# Calculated density and band gap for crystals that contain oxygen

We used VASP 6.6.1 with LDA to calculate the density and band gap of 10 crystals that contain oxygen, and the table summarizes what came out.

| crystal | structure | density (g/cm³) | band gap (eV) |
|---|---|---|---|
| Eu2TiO4 | I4/mmm | 7.8 | 0.000 |
| Gd2CuO4 | I4/mmm | 8.6 | 0.000 |
| ZrSiO4 | R-3m | 5.5 | 1.450 |
| Ti3SnO8 | C2/m | 5.1 | 1.633 |
| RbLiTa2O6 | Pmm2 | 7.3 | 2.029 |
| BaSrHfSnO6 | P4/mmm | 7.6 | 2.289 |
| Ta2Zn4O9 | P-3c1 | 8.0 | 2.896 |
| Ta2O5 | Cm | 8.4 | 3.062 |
| ThGeO4 | I4_1/amd | 7.3 | 3.922 |
| HfSiO4 | I-4m2 | 6.8 | 4.007 |

Within this table, the band gap and the density show no clear relation to each other. The highest density in the table belongs to Gd2CuO4, at 8.6 g/cm³, while Ti3SnO8 has the lowest, at 5.1 g/cm³.